**A table of point defects in crystals that contain copper and their change in volume per atom and distance to the site's neighbours**

Below are calculated change in volume per atom and distance to the site's neighbours for 12 point defects in crystals that contain copper. The calculations used PET-OMat-S and ran in UPET.

```
crystal,crystal structure,defect,change in volume (%),mean distance to neighbours (Å)
AlCuO2,P6_3/mmc,25% Pb,12.680,2.34
CoCuSi2,Pmc2_1,12.5% Pt,2.376,2.46
CuAgHgGeTe4,I-4,"Sb-doped, cell of 32 atoms",1.770,2.90
ScGaCu2O4,P-3m1,"Cd-doped, cell of 32 atoms",1.640,2.26
Cu2HgSnS4,I-42m,"Bi-doped, cell of 32 atoms",1.507,2.68
CdCu2SnTe2Se2,Fmm2,"I-doped, cell of 32 atoms",0.969,2.89
BaScCuSe3,Cmcm,"As-doped, cell of 36 atoms",0.203,2.41
CuRhO2,R-3m,"Ni-doped, cell of 28 atoms",0.153,1.88
Co2NiCu2,P3m1,8.33% Li,-0.032,2.54
CuAu4,R-3m,"Ag-doped, cell of 35 atoms",-0.038,2.93
CuO,zinc blende,6.25% N,-0.563,1.84
Cu2ZnSnSe4,I-42m,"Pd-doped, cell of 32 atoms",-1.818,2.48
```

Ag-doped CuAu4 has the largest distance to the site's neighbours in the table, at 2.93 Å. CuO with 6.25% N has the smallest, at 1.84 Å. In this set, the distance to the site's neighbours does not track the change in volume per atom. The two seem unrelated. 4 crystals in the table contain oxygen. Their mean distance to the site's neighbours is 2.08 Å. For the rest, it is 2.66 Å.